## Table: effective hole mass and band gap of crystals of four elements

For 10 crystals of four elements, we calculated the effective hole mass and band gap with LDA, using GPAW. The results are collected in the following table. The column with the mean atomic mass needs no calculation, since the formula alone determines it.

```
crystal      structure  mean atomic mass (u)  hole mass (mₑ)  band gap (eV)
Ca2TaAlO6         I4/m                 38.41           1.887           4.02
ZrHf2Ge3O9      P4/mmm                 54.01           1.641           1.40
SiGeSnN4        P2_1/m                 39.35           1.598           1.88
Ba2NbAlO6        Fm-3m                 49.05           1.149           3.14
TaPb2BiO6         I4/m                 90.03           0.446           1.15
BeCdSeS            R3m                 58.11           0.375           1.86
Y2Ni2SiTe          R3m                 75.15           0.361           0.37
ScAl2InAs4        P3m1                 64.18           0.292           0.52
Na4MgZn3As4      I-42m                 51.01           0.148           0.52
ZnCd3Te2Se2       Cmm2                101.97           0.124           0.42
```

Crystals with a larger effective hole mass mostly have a larger band gap as well. This does not hold for ZrHf2Ge3O9 and Ba2NbAlO6. The effective hole mass of ZrHf2Ge3O9 is larger (1.641 mₑ against 1.149 mₑ), but its band gap of 1.40 eV is smaller than the 3.14 eV of Ba2NbAlO6. The largest band gap in the table belongs to Ca2TaAlO6, with 4.02 eV, and the smallest to Y2Ni2SiTe, with 0.37 eV.